Crystals of two elements: minimum direct gap and density

The values of minimum direct gap and density shown here for 12 crystals of two elements were obtained from calculations with rev-vdW-DF2, run in CP2K 2026.2.

```json
[
  {"crystal": "Sc2Se3 (Pnma)", "minimum direct gap (eV)": 0.197, "density (g/cm³)": 5.129},
  {"crystal": "Bi2Te3 (R-3m)", "minimum direct gap (eV)": 0.303, "density (g/cm³)": 7.381},
  {"crystal": "Si2Ge (P3m1)", "minimum direct gap (eV)": 0.578, "density (g/cm³)": 3.331},
  {"crystal": "RuS2 (Pa-3)", "minimum direct gap (eV)": 0.727, "density (g/cm³)": 6.097},
  {"crystal": "Cu3As (ReO3 type)", "minimum direct gap (eV)": 1.031, "density (g/cm³)": 4.481},
  {"crystal": "AlSb (zinc blende)", "minimum direct gap (eV)": 1.305, "density (g/cm³)": 4.088},
  {"crystal": "ZrS2 (P6_3mc)", "minimum direct gap (eV)": 1.464, "density (g/cm³)": 3.781},
  {"crystal": "TiO2 (rutile)", "minimum direct gap (eV)": 1.778, "density (g/cm³)": 4.191},
  {"crystal": "CaCl2 (fluorite)", "minimum direct gap (eV)": 4.748, "density (g/cm³)": 2.450},
  {"crystal": "LiCl (zinc blende)", "minimum direct gap (eV)": 5.833, "density (g/cm³)": 1.709},
  {"crystal": "SiO2 (P3_121)", "minimum direct gap (eV)": 6.469, "density (g/cm³)": 2.692},
  {"crystal": "SiO2 (P3_221)", "minimum direct gap (eV)": 6.471, "density (g/cm³)": 2.691}
]
```

Of all the entries, SiO2 (P3_221) reaches the largest minimum direct gap and Sc2Se3 the smallest, with 6.471 eV and 0.197 eV respectively. Crystals with a larger minimum direct gap tend to have a lower density, though not in every case. A departure from this pattern is seen for TiO2 and Si2Ge. Their minimum direct gaps are 1.778 eV and 0.578 eV, so TiO2 has the larger minimum direct gap, but the densities are 4.191 g/cm³ and 3.331 g/cm³, so the density of TiO2 is higher. Likewise, SiO2 (P3_121) has the larger minimum direct gap when set against CaCl2, at 6.469 eV versus 4.748 eV, while its density, at 2.692 g/cm³, is higher than the 2.450 g/cm³ of CaCl2. Averaged over the 3 crystals that contain oxygen, the minimum direct gap is 4.906 eV, while the remaining crystals average 1.798 eV.